## Calculated formation energy and maximum atomic spin moment of crystals that contain cobalt

Using VASP with PBE+U, we computed the formation energy and maximum atomic spin moment for a set of 8 crystals that contain cobalt, listed in the table that follows. Unlike the other columns, the mean atomic mass is taken straight from the formula.

| crystal | structure | formation energy (eV/atom) | mean atomic mass (u) | max. spin moment of an atom (μB) |
|---|---|---|---|---|
| In2Co2Bi2O9 | Pbam | -1.540 | 60.6 | 0.00 |
| Co5CuO8 | R-3m | -1.292 | 34.7 | 2.60 |
| Li4Cr3CoO8 | P2 | -2.245 | 23.2 | 2.92 |
| Li3Mn4CoO8 | C2/m | -2.019 | 26.7 | 4.41 |
| Nb2MnCo2O8 | C2/c | -2.383 | 37.4 | 4.61 |
| Eu2Mn2CoSi5 | Ibam | -0.367 | 61.3 | 6.65 |
| GdCo4As2 | P4_2/mnm | -0.473 | 77.5 | 6.91 |
| Gd2CoGe2 | C2/m | -0.703 | 103.7 | 7.05 |

Among these crystals, Eu2Mn2CoSi5 has the highest formation energy, at -0.367 eV/atom, while Nb2MnCo2O8 has the lowest formation energy, at -2.383 eV/atom. The formation energy and the mean atomic mass follow each other fairly well. A higher formation energy usually means a higher mean atomic mass.

Compare Li3Mn4CoO8 with Nb2MnCo2O8: the formation energy is higher for Li3Mn4CoO8 (-2.019 eV/atom against -2.383 eV/atom), while the mean atomic mass is lower (26.7 u against 37.4 u). Averaged over the 5 crystals that contain oxygen, the formation energy is -1.896 eV/atom. For the others it is -0.514 eV/atom.